Point defects in crystals that contain copper and their computed distance to the site's neighbours and substitution energy

This table covers 15 point defects in crystals that contain copper. The columns give distance to the site's neighbours and substitution energy, calculated with PBEsol using the unnamed plane-wave code.

| crystal | crystal structure | defect | mean distance to neighbours (Å) | substitution energy (eV) |
|---|---|---|---|---|
| InCuSe2 | I-42d | Au-doped, cell of 32 atoms | 2.5512 | 1.534 |
| Al7Cu | P2/m | Sn-doped, cell of 32 atoms | 2.9271 | 0.679 |
| SrYCuSe3 | Cmcm | Mn-doped, cell of 36 atoms | 2.4680 | 0.940 |
| InCu3O2 | R-3m | Ni-doped, cell of 24 atoms | 1.8222 | 0.058 |
| ZnCu2SiS4 | Pmn2_1 | In-doped, cell of 32 atoms | 2.6244 | 1.616 |
| Cu2ZnSnSe4 | I-42m | O-doped, cell of 32 atoms | 2.0699 | -0.516 |
| Cu3PSe4 | I-42m | Sb-doped, cell of 40 atoms | 2.5845 | 0.009 |
| CuInS2 | P-4m2 | Cd-doped, cell of 32 atoms | 2.5041 | 0.278 |
| Cu2ZnSnS4 | I-4 | Pb-doped, cell of 32 atoms | 2.7395 | 1.784 |
| CdCu2GeTe4 | I-42m | Bi-doped, cell of 32 atoms | 2.7043 | 0.984 |
| CuAuSn2 | P3m1 | Ag-doped, cell of 36 atoms | 2.7748 | 0.200 |
| Cu3AsSe4 | I-42m | N-doped, cell of 32 atoms | 1.9036 | 1.568 |
| Cu2O | Pn-3m | P-doped, cell of 48 atoms | 1.9526 | 1.224 |
| NiCu | P4/mmm | Pd-doped, cell of 32 atoms | 2.5400 | -0.107 |
| CuPt7 | Fm-3m | Au-doped, cell of 32 atoms | 2.7654 | 0.545 |

Of all entries, Sn-doped Al7Cu has the largest distance to the site's neighbours (2.9271 Å). Ni-doped InCu3O2 has the smallest (1.8222 Å). The distance to the site's neighbours and the substitution energy show no clear relation in this table. A similar distance to the site's neighbours does not mean a similar substitution energy. Au-doped InCuSe2 and Sb-doped Cu3PSe4 have 2.5512 Å and 2.5845 Å, but 1.534 eV and 0.009 eV.

Defects here are neutral. Atoms added or removed are exchanged with the pure elements.